The mean nearest-neighbour distance, Debye temperature and formation energy in the following table are calculated values. They were obtained with PET-OMAD-S in UPET 0.3.1 for 12 crystals of three elements.

\begin{tabular}{lrrr}
\hline
crystal & mean nearest-neighbour distance (Å) & elastic Debye temperature (K) & formation energy (eV/atom) \\
\hline
TaZnSb2 (R3m) & 2.63 & 53.8 & 0.58 \\
Al2SbAs (Pmc2\_1) & 2.51 & 307.8 & -0.26 \\
Cd3SnTe4 (Imma) & 3.00 & 194.3 & -0.28 \\
Hf4SiC (Imma) & 2.33 & 222.5 & -0.38 \\
PdPtAs4 (P2\_1/c) & 2.45 & 339.8 & -0.43 \\
SrGa2H2 (P-3m1) & 1.87 & 360.9 & -0.47 \\
Zn3HgSe4 (P3m1) & 2.46 & 221.6 & -0.53 \\
InTlS2 (R-3m) & 2.77 & 220.2 & -0.55 \\
MgCd2S3 (Imm2) & 2.47 & 237.6 & -0.90 \\
Li4I3Cl (Pm-3m) & 2.87 & 231.2 & -1.42 \\
Sc3AlN4 (Pm-3m) & 2.19 & 935.1 & -1.80 \\
Zr2HfN3 (C2/m) & 2.25 & 558.2 & -1.97 \\
\hline
\end{tabular}

Of all crystals in the table, Sc3AlN4 has the highest Debye temperature (935.1 K), and TaZnSb2 has the lowest Debye temperature (53.8 K). As a tendency, a crystal with a higher Debye temperature has a smaller mean nearest-neighbour distance.

Not every pair fits. Take Al2SbAs (Debye temperature 307.8 K, mean nearest-neighbour distance 2.51 Å) and Hf4SiC (Debye temperature 222.5 K, mean nearest-neighbour distance 2.33 Å): Al2SbAs has the higher Debye temperature, yet its mean nearest-neighbour distance is larger. Likewise, Li4I3Cl has a higher Debye temperature than TaZnSb2 (231.2 K and 53.8 K), although the mean nearest-neighbour distance of Li4I3Cl, 2.87 Å, is larger than the 2.63 Å found for TaZnSb2.